# Calculated Debye temperature and mean nearest-neighbour distance for crystals that contain indium

The values in the following table, the Debye temperature and mean nearest-neighbour distance of 12 crystals that contain indium, were obtained from r2SCAN+D3(BJ) calculations in VASP.

| crystal | elastic Debye temperature (K) | mean nearest-neighbour distance (Å) |
|---|---|---|
| GaInAs2 (P3m1) | 285 | 2.49 |
| In2Au (antifluorite) | 178 | 2.83 |
| InSb (zinc blende) | 204 | 2.82 |
| LaIn3 (Cu3Au type) | 231 | 3.35 |
| InSb (wurtzite) | 202 | 2.82 |
| In3As2P (Imm2) | 265 | 2.58 |
| LuIn3 (Cu3Au type) | 207 | 3.21 |
| AlGaIn2Sb4 (P3m1) | 232 | 2.71 |
| In3Sb2P (Imm2) | 229 | 2.64 |
| InAs (wurtzite) | 247 | 2.63 |
| In3SbAsP (Imm2) | 243 | 2.64 |
| InN (wurtzite) | 383 | 2.16 |

On the whole, the Debye temperature is lower where the mean nearest-neighbour distance is larger, although the rule is not strict. LaIn3 and InSb (wurtzite) provide a counterexample. The mean nearest-neighbour distance of LaIn3 is larger (3.35 Å against 2.82 Å), but the Debye temperature of LaIn3 is higher (231 K against 202 K). Among these crystals, In2Au has the lowest Debye temperature, 178 K, and InN the highest, 383 K.